Calculated surface energy and mean nearest-neighbour distance for films that contain calcium

Below are surface energy and mean nearest-neighbour distance for 16 films that contain calcium. Every value comes from PET-OMat-S calculations done in UPET 0.3.1.

| crystal | crystal structure | film | surface energy (J/m²) | mean nearest-neighbour distance (Å) |
|---|---|---|---|---|
| CaAl2O4(010) | P2_1/m | 9.4 Å | 0.895 | 1.95 |
| CaCo2As2(100) | I4/mmm | 6.0 Å | 1.029 | 2.41 |
| CaNi2Ge2(100) | I4/mmm | 8.1 Å | 1.069 | 2.46 |
| CaCuP(11-20) | P6_3/mmc | 6.0 Å | 1.155 | 2.47 |
| CaSiGe(11-20) | R3m | 5.9 Å | 0.794 | 2.61 |
| CaLi4MgSi2(11-20) | R3m | 6.7 Å | 0.679 | 2.62 |
| CaGa2(10-10) | P6_3/mmc | 3.8 Å | 0.877 | 2.72 |
| Ca2ZnPt(010) | Amm2 | 6.3 Å | 0.674 | 2.76 |
| CaHfZnIr(110) | F-43m | 7.0 Å | 0.819 | 2.78 |
| CaPbTe2(11-20) | R-3m | 4.5 Å | 0.265 | 3.03 |
| Ca3Au(100) | Pnma | 7.8 Å | 0.454 | 3.17 |
| Ca2Sb(100) | I4/mmm | 7.1 Å | 0.550 | 3.20 |
| CaBi2(001) | Cmcm | 11.3 Å | 0.470 | 3.25 |
| Ca2Bi(100) | I4/mmm | 12.1 Å | 0.507 | 3.27 |
| CaLa5(010) | C2/m | 5.6 Å | 0.731 | 3.50 |
| Ba2Ca5(100) | C2/m | 19.7 Å | 0.326 | 3.90 |

There is a general tendency for a higher surface energy to come with a smaller mean nearest-neighbour distance. An exception is CaLa5(010) against CaPbTe2(11-20). Its surface energy is higher (0.731 J/m² against 0.265 J/m²), yet its mean nearest-neighbour distance is larger (3.50 Å against 3.03 Å). A further pair goes against the trend as well. Compared with CaAl2O4(010), CaCuP(11-20) has the higher surface energy, 1.155 J/m² against 0.895 J/m², but its mean nearest-neighbour distance, at 2.47 Å, is larger than the 1.95 Å of CaAl2O4(010). At the top of the range sits CaCuP(11-20), with a surface energy of 1.155 J/m². CaPbTe2(11-20) is at the bottom with 0.265 J/m².